### Substitution energy and change in volume per atom for carbon-doped crystals

Below you will find 10 carbon-doped crystals, each with its substitution energy and change in volume per atom. These numbers were calculated, not measured: the method is r2SCAN, and the program is VASP.

```
crystal	crystal structure	defect	substitution energy (eV)	change in volume (%)
ZrHfTiN3	Imm2	C-doped, cell of 30 atoms	1.47	0.56
Ta2NbN3	Amm2	C-doped, cell of 30 atoms	1.84	0.37
SiB3	Imma	C-doped, cell of 32 atoms	1.90	-0.94
Ga3AlAs4	P3m1	C-doped, cell of 32 atoms	2.91	-3.62
ScAlInN3	P-3m1	C-doped, cell of 48 atoms	3.16	0.42
AlBN2	Pm	C-doped, cell of 32 atoms	3.51	1.96
InAlN2	P3m1	C-doped, cell of 36 atoms	4.01	0.60
Li3N	P6/mmm	C-doped, cell of 32 atoms	4.03	2.51
YSc3AlN5	Cm	C-doped, cell of 30 atoms	4.34	0.80
GaAl3N4	Pm	C-doped, cell of 32 atoms	4.50	1.02
```

The largest change in volume per atom belongs to C-doped Li3N (2.51 %), and the smallest to C-doped Ga3AlAs4 (-3.62 %). Crystals with a larger change in volume per atom mostly have a higher substitution energy as well. Here is one case that does not fit: the change in volume per atom is 0.56 % for C-doped ZrHfTiN3 and -3.62 % for C-doped Ga3AlAs4, while the substitution energy is 1.47 eV for C-doped ZrHfTiN3 and 2.91 eV for C-doped Ga3AlAs4, so C-doped ZrHfTiN3 has the lower substitution energy of the two.